## Crystals that contain selenium: minimum direct gaps

Below are 16 crystals that contain selenium. The columns give their minimum direct gaps. These values come from PBEsol calculations in VASP 6.6.1. The geometry of each crystal was first relaxed with PBE. The mean atomic mass is not a calculated result. It follows from the formula.

| crystal | structure | minimum direct gap (eV) | mean atomic mass (u) |
|---|---|---|---|
| SnPbSeS | R3m | 0.2 | 109 |
| Sn4PbTe4Se | I4mm | 0.2 | 127 |
| Sc2GeTe3Se | Imm2 | 0.3 | 89 |
| KIn2AgSe4 | I-4 | 0.5 | 87 |
| Nb2Pd3Se8 | Pbam | 0.7 | 87 |
| Zr3HfSe8 | I-42m | 0.7 | 90 |
| Pb6Te5Se | C2/m | 0.7 | 163 |
| ZnIn2Se4 | I-42m | 0.7 | 87 |
| AlBiSe3 | R3c | 1.1 | 95 |
| MgPbSeS | P3m1 | 1.1 | 86 |
| K2Li2GeSe4 | Fddd | 1.3 | 53 |
| MgZn2Se3 | Pmm2 | 1.4 | 65 |
| MgZnSe2 | R3m | 1.4 | 62 |
| ZnBe3TeSe2S | Cm | 1.6 | 51 |
| SrPSe3 | P2_1/c | 2.1 | 71 |
| Li3PSe2S2 | Fmm2 | 2.2 | 34 |

The mean atomic mass mostly falls as the minimum direct gap grows. A few crystals may break this pattern. Compare AlBiSe3 with KIn2AgSe4. The minimum direct gap is larger for AlBiSe3, at 1.1 eV against 0.5 eV. The mean atomic mass of AlBiSe3, 95 u, is nevertheless higher than that of KIn2AgSe4, 87 u. Among the crystals here, 4 contain lead. For these, the minimum direct gap averages 0.6 eV. For all others it averages 1.2 eV.